# Calculated outward shift of the neighbours and maximum shift of a host atom of point defects in crystals that contain gold

Using UPET 0.3.1 with PET-OMAD-S, the outward shift of the neighbours and maximum shift of a host atom were computed for 14 point defects in crystals that contain gold. The table below summarises the results.

| crystal | crystal structure | defect | mean outward shift of neighbours (Å) | max. shift of a host atom (Å) |
|---|---|---|---|---|
| Au3Pt | Cu3Au type | Au-on-Pt antisite, cell of 32 atoms | 0.0 | 0.01 |
| AuPd | R-3m | Pd-on-Au antisite, cell of 32 atoms | 0.0 | 0.02 |
| AuPt3 | C2/c | Pt-on-Au antisite, cell of 32 atoms | 0.0 | 0.03 |
| Ag3Au | I4/mmm | Ag vacancy (site 2 of 2), cell of 31 atoms | 0.0 | 0.05 |
| AlGaAu | R-3m | Ga vacancy, cell of 23 atoms | 0.0 | 0.09 |
| MgAu | CsCl type | Mg-on-Au antisite, cell of 32 atoms | 0.1 | 0.13 |
| Au2Bi | cubic Laves | Bi-on-Au antisite, cell of 24 atoms | 0.1 | 0.14 |
| RbIn6Au4 | P-6m2 | Au-on-In antisite (4-fold site), cell of 33 atoms | 0.1 | 0.14 |
| In3Au2Sn | R3m | Au-on-Sn antisite, cell of 24 atoms | 0.1 | 0.16 |
| ZnAu | NiAs type | Au vacancy, cell of 31 atoms | −0.2 | 0.19 |
| Au2PbP2 | Cmcm | P-on-Au antisite (3-fold site), cell of 30 atoms | 0.1 | 0.21 |
| Li4GaAu2As | R3m | Ga vacancy, cell of 31 atoms | −0.1 | 0.34 |
| AuPd2Te6 | P-31m | Te vacancy, cell of 26 atoms | 0.1 | 0.74 |
| K2AuBr4 | P4/mmm | Au-on-Br antisite, cell of 28 atoms | −0.4 | 0.82 |

Knowing the outward shift of the neighbours of a crystal in this table gave little indication of its maximum shift of a host atom. Of the crystals in the table, the Au-on-Br antisite in K2AuBr4 had the largest maximum shift of a host atom, at 0.82 Å, and the Au-on-Pt antisite in Au3Pt the smallest, at 0.01 Å.